For 10 crystals that contain aluminium, the elastic constant C33, transverse speed of sound and shear modulus were calculated with PET-OMAD-S, using UPET 0.3.1. The values are collected below.

```
crystal            C33 (GPa)  transverse speed of sound (km/s)  shear modulus (GPa)
Li2AlGaSe4 (I-4)       52.42                              2.09                   17
Al3GaSb4 (I-42m)       73.85                              2.51                   29
AlWPC (P3m1)          178.11                              2.52                   44
Al3Sb2P (I-4m2)        87.92                              2.87                   31
Al2CuRh (P4/mmm)      178.00                              3.02                   64
Al4SbAs2P (R3m)       129.95                              3.04                   33
AlGaIn2N4 (P3m1)      306.92                              3.37                   68
AlGa2P3 (I-4m2)       119.53                              3.52                   44
Zr3HfAlN3 (P-6m2)     291.04                              3.77                  111
Ga3AlN4 (P3m1)        365.95                              4.38                  104
```

The elastic constant C33 and the shear modulus tend to go together. A higher elastic constant C33 usually comes with a higher shear modulus. Compare AlWPC and Al2CuRh: the elastic constant C33 is 178.11 GPa for AlWPC and 178.00 GPa for Al2CuRh, while the shear modulus is 44 GPa and 64 GPa. So here the higher elastic constant C33 goes with the lower shear modulus. Of the crystals in the table, Ga3AlN4 has the highest elastic constant C33, 365.95 GPa, and Li2AlGaSe4 the lowest, 52.42 GPa. The mean elastic constant C33 is 321.30 GPa for the 3 crystals that contain nitrogen and 117.11 GPa for those that do not.